The values below were calculated, not measured. They cover distance to the site's neighbours and change in volume per atom for 8 point defects in crystals that contain antimony and were obtained with PBE in CP2K.

```
crystal,crystal structure,defect,mean distance to neighbours (Å),change in volume (%)
In4Sb3As,Amm2,25% Cd,2.797,-1.319
Sb,C2/m,"12.5% Sn, −1% biaxial strain in the (10-10) plane",3.006,-1.128
TaNbSb2,Imm2,5.56% Se,2.719,-0.944
In5SbP4,I-4m2,10% Mg,2.570,-0.720
La4BiSb3,Pm-3m,"Sn-doped, cell of 32 atoms",3.286,-0.322
Al2SbAs,P-4m2,"Sn-doped, cell of 32 atoms",2.676,1.690
Ga3Sb2As,P3m1,"Sn-doped, cell of 24 atoms",2.846,2.886
Li3Sb,Fm-3m,4.17% Pb,2.933,4.872
```

Across these crystals, the change in volume per atom showed no clear dependence on the distance to the site's neighbours. The largest distance to the site's neighbours was found for Sn-doped La4BiSb3, at 3.286 Å. The smallest distance to the site's neighbours was that of In5SbP4 with 10% Mg, at 2.570 Å.